Calculated Debye temperature, elastic constant C44 and density for crystals that contain strontium

The table below lists the Debye temperature, elastic constant C44 and density of 13 crystals that contain strontium, calculated with PBE in VASP 6.6.1. The mean atomic mass is determined by the formula and does not depend on the calculations.

| crystal | structure | elastic Debye temperature (K) | C44 (GPa) | mean atomic mass (u) | density (g/cm³) |
|---|---|---|---|---|---|
| SrAu2 | P6/mmm | 144 | 19.42 | 160.5 | 10.179 |
| SrTe | rock salt | 204 | 14.73 | 107.6 | 4.699 |
| SrGa3 | Cu3Au type | 258 | 30.72 | 74.2 | 5.299 |
| SrCdF4 | P4/mmm | 276 | 8.74 | 46.0 | 5.005 |
| Sr3SnO | Pm-3m | 296 | 38.43 | 79.5 | 4.749 |
| SrAgN | P4_2/mmc | 297 | 25.23 | 69.8 | 5.740 |
| Sr6BiPN2 | Fm-3m | 307 | 35.67 | 79.4 | 4.760 |
| Sr3PbF8 | Pm-3m | 311 | 25.85 | 51.8 | 5.037 |
| SrCuN | P6_3/mmc | 349 | 44.25 | 55.1 | 5.841 |
| SrSi2 | CdI2 type | 364 | 41.85 | 47.9 | 3.361 |
| SrTi2PbO6 | I4mm | 367 | 55.32 | 48.7 | 6.285 |
| Sr2HfPbO6 | P4/mmm | 432 | 59.92 | 65.7 | 7.331 |
| Sr2Ta2O7 | Fd-3m | 509 | 110.42 | 59.0 | 6.966 |

Crystals with a higher elastic constant C44 tend to have a higher Debye temperature as well, although the trend is not perfect. Compare Sr3SnO with Sr3PbF8: Sr3SnO has the higher elastic constant C44 (38.43 GPa against 25.85 GPa) but the lower Debye temperature (296 K against 311 K). The mean elastic constant C44 is 66.02 GPa among the 4 crystals that contain oxygen and 27.38 GPa among the remainder. The highest elastic constant C44 here is that of Sr2Ta2O7, 110.42 GPa, and the lowest is found for SrCdF4, 8.74 GPa.